Worked example: densities of states near the Fermi level of crystals that contain sulfur

The following table contains calculated values of densities of states near the Fermi level for 16 crystals that contain sulfur. The calculations were carried out in SIESTA 5.4.2 with LDA. For the relaxation of the crystal structures, which was done before these calculations, r2SCAN+D3(BJ) had been used. The column of mean atomic mass was not produced by the calculations. It is simply worked out from the formula.

```
crystal	DOS within 0.2 eV of the Fermi level (states/eV per atom)	mean atomic mass (u)
HfS2 (P6_3/mmc)	0.145	80.87
HfSnTe2S2 (P2/m)	0.202	102.75
TiSn2Se2S4 (C2/m)	0.202	63.50
SnS2 (P6_3/mmc)	0.225	60.94
InBiTe2S (R3m)	0.239	122.21
NbMo2Se3S3 (P3m1)	0.293	68.66
V2WSe4S2 (P3m1)	0.363	73.97
HfTaTe2S2 (P2/m)	0.474	113.13
ReMoSeS3 (Pm)	0.521	76.22
NbMoS4 (Cm)	0.541	52.85
PtMoSeS3 (Pm)	0.562	77.70
NbS2 (R3m)	0.699	52.34
Ta2ReSe4S2 (P3m1)	0.700	103.12
NbReSe2S2 (P-6m2)	0.716	83.53
TaS2 (P6_3/mmc)	0.802	81.69
TaTeS (R3m)	0.902	113.54
```

Of all crystals in the table, TaTeS has the highest density of states near the Fermi level, 0.902 states/eV per atom, while HfS2 has the lowest density of states near the Fermi level, 0.145 states/eV per atom. No clear relation between density of states near the Fermi level and mean atomic mass can be seen in this table.